**Crystals that contain chlorine compared by minimum direct gaps**

This table brings together 12 crystals that contain chlorine and their minimum direct gaps. The numbers come from r2SCAN+rVV10 calculations run in VASP 6.6.1. All calculations start from crystal structures relaxed with rev-vdW-DF2. Unlike the other columns, the mean atomic mass needs no calculation: it comes straight from the formula.

| crystal | minimum direct gap (eV) | mean atomic mass (u) |
|---|---|---|
| MgCl2 (R-3m) | 6.28 | 31.7 |
| ZnCl2 (R-3m) | 4.94 | 45.4 |
| CdCl2 (R-3m) | 4.18 | 61.1 |
| Ge3SnCl8 (P-6m2) | 2.42 | 51.7 |
| WCl2O2 (Pmc2_1) | 2.14 | 57.3 |
| AgBiTeCl2 (Cmcm) | 1.90 | 103.1 |
| Cu2ICl (Amm2) | 1.67 | 72.4 |
| YbGePCl (R3m) | 1.60 | 78.0 |
| In2ICl (Amm2) | 1.45 | 98.0 |
| GeSnPCl (Pmn2_1) | 1.40 | 64.4 |
| AgBiSeCl2 (Cmcm) | 1.38 | 93.3 |
| AgBiSCl2 (Cmcm) | 1.34 | 84.0 |

Of all the crystals in the table, MgCl2 has the largest minimum direct gap at 6.28 eV, while AgBiSCl2 has the smallest minimum direct gap at 1.34 eV. If you sort the crystals by minimum direct gap, the mean atomic mass generally falls as you go, if not at every single step. Not all crystals follow this pattern. The minimum direct gap is larger for AgBiTeCl2 (1.90 eV) than for GeSnPCl (1.40 eV), whereas the mean atomic mass of AgBiTeCl2 (103.1 u) is higher than that of GeSnPCl (64.4 u). Compare GeSnPCl with AgBiSeCl2: the minimum direct gap is almost equal, 1.40 eV against 1.38 eV, while the mean atomic mass is 64.4 u against 93.3 u.